For 17 crystals of space group Cm, we calculated band gap and effective electron mass with PBE as implemented in CP2K 2026.2, and the results are collected below. The crystal structures had been relaxed beforehand, using PBEsol. The formula alone gives the mean atomic mass, so that column does not depend on the calculations. The band gaps here come from PBE, which usually gives smaller values than measured.

```
crystal,band gap (eV),electron mass (mₑ),mean atomic mass (u)
AlGaInSb3,0.35,0.026,96.13
Al2In3SbAs4,0.36,0.033,81.99
ZrSnPb2O6,2.45,0.335,72.03
TaBi2SbO8,2.59,0.997,70.72
K4AgAuP2,1.05,0.292,65.40
Al5In3Sb2As2P4,0.58,0.118,62.29
ZrHf2TiO8,2.94,1.023,52.01
Al7InSb2As2P4,0.69,0.218,51.31
ZrHfGe2O8,3.56,0.552,45.25
ScAl2In3N6,1.20,0.181,43.95
Zr2HfSi2GeN8,0.45,0.422,42.99
Mg2Zn5O7,1.29,0.211,34.82
Ca5CdO6,2.46,0.432,34.07
Sc6AlInN8,0.52,0.342,32.72
ScAl3Ga2N6,3.09,0.287,29.12
Si5SnC6,0.91,0.288,27.60
NaLiSi4N6,4.67,0.467,18.86
```

There is a clear tendency in the table for a larger effective electron mass to come with a larger band gap. Look at Zr2HfSi2GeN8 and Mg2Zn5O7 to see that the rule is not strict: Zr2HfSi2GeN8 has a larger effective electron mass (0.422 mₑ against 0.211 mₑ), but a smaller band gap (0.45 eV against 1.29 eV). ScAl2In3N6 and Sc6AlInN8 form one more exception. Although Sc6AlInN8 has the larger effective electron mass (0.342 mₑ, compared with 0.181 mₑ for ScAl2In3N6), the band gap of Sc6AlInN8 is smaller, at 0.52 eV against 1.20 eV. With effective electron masses of 0.287 mₑ and 0.288 mₑ, ScAl3Ga2N6 and Si5SnC6 are almost alike in this respect, yet their band gaps differ clearly (3.09 eV and 0.91 eV).